**Point defects in crystals that contain tin: maximum shift of a host atom and gap between filled and empty levels**

In this section we compare 9 point defects in crystals that contain tin. With PBE in CP2K 2026.2, we calculate their maximum shift of a host atom and gap between filled and empty levels, which the table lists.

<table>
<tr><th>crystal</th><th>crystal structure</th><th>defect</th><th>max. shift of a host atom (Å)</th><th>gap between filled and empty levels (eV)</th></tr>
<tr><td>Si4Ge3Sn</td><td>Pm</td><td>Si vacancy (site 3 of 4), +0.75% biaxial strain in the (100) plane, cell of 31 atoms</td><td>1.979</td><td>0.000</td></tr>
<tr><td>CdSnF6</td><td>R-3</td><td>Sn interstitial, cell of 33 atoms</td><td>0.969</td><td>1.888</td></tr>
<tr><td>SiSn7</td><td>P-43m</td><td>Si vacancy, cell of 31 atoms</td><td>0.502</td><td>0.000</td></tr>
<tr><td>SnPbSeS</td><td>Pmm2</td><td>Pb vacancy, cell of 31 atoms</td><td>0.139</td><td>0.000</td></tr>
<tr><td>Si3Ge4Sn</td><td>Pmm2</td><td>Sn-on-Ge antisite (next to 4 Si), cell of 32 atoms</td><td>0.135</td><td>0.232</td></tr>
<tr><td>GeSn3O8</td><td>P2/m</td><td>Ge-on-Sn antisite (site 1 of 2), cell of 24 atoms</td><td>0.126</td><td>0.039</td></tr>
<tr><td>PtSnSeS3</td><td>Ima2</td><td>S-on-Pt antisite, cell of 24 atoms</td><td>0.121</td><td>0.592</td></tr>
<tr><td>SnSb2Te2S2</td><td>–</td><td>S-on-Te antisite (next to 3 Sb), sheet, cell of 28 atoms</td><td>0.054</td><td>0.375</td></tr>
<tr><td>Si5Sn3</td><td>P-43m</td><td>Li interstitial, cell of 33 atoms</td><td>0.040</td><td>0.000</td></tr>
</table>

For this set of crystals, knowing the maximum shift of a host atom tells us little about the gap between filled and empty levels.